Minimum direct gap, formation energy, density and volume per atom of crystals that contain selenium: calculated values

Please find below the minimum direct gap, formation energy, density and volume per atom of 14 crystals that contain selenium, which I calculated with PBEsol in VASP.

| crystal | structure | minimum direct gap (eV) | formation energy (eV/atom) | density (g/cm³) | volume per atom (Å³) |
|---|---|---|---|---|---|
| Cs2CdSe2O6 | R-3m | 3.86 | -1.3483 | 5.2 | 18.4 |
| TiSe2O6 | P2_1/c | 2.58 | -1.6072 | 4.0 | 14.1 |
| Be3CdSe3S | R3m | 2.52 | -0.7074 | 4.5 | 18.8 |
| Ba2CdSe3 | Pnma | 1.63 | -1.5970 | 5.7 | 30.3 |
| Al3InHg2Se8 | C2 | 1.23 | -0.6072 | 5.6 | 26.0 |
| K2SeI3Br3 | R3m | 1.16 | -0.9425 | 4.1 | 35.3 |
| Na2SnSe3 | P-1 | 1.09 | -0.7345 | 4.2 | 26.4 |
| Mg2ZnCd4Se7 | R3m | 0.85 | -0.7498 | 4.9 | 26.8 |
| Ag2SeBr6 | Fm-3m | 0.80 | -0.0797 | 5.3 | 26.8 |
| Zn4PbTe4Se | R3m | 0.62 | -0.3483 | 5.9 | 29.5 |
| ZnPb4Te4Se | R3m | 0.61 | -0.3286 | 8.1 | 30.3 |
| SnSeS | Imma | 0.26 | -0.3832 | 5.1 | 24.8 |
| Mg3Hg3Te5Se | P3m1 | 0.25 | -0.5080 | 5.9 | 32.8 |
| AlHgAsSe | R3m | 0.22 | -0.3427 | 6.2 | 25.5 |

Crystals with a higher formation energy tend, on the whole, to have a smaller minimum direct gap. An exception can be seen in Ag2SeBr6, whose formation energy (-0.0797 eV/atom) is higher than that of Mg3Hg3Te5Se (-0.5080 eV/atom), while its minimum direct gap (0.80 eV) is larger than that of Mg3Hg3Te5Se (0.25 eV). Of the crystals in the table, 4 contain cadmium. Their mean formation energy is -1.1006 eV/atom, while that of the others is -0.5882 eV/atom. The formation energy ranges from -1.6072 eV/atom for TiSe2O6 to -0.0797 eV/atom for Ag2SeBr6.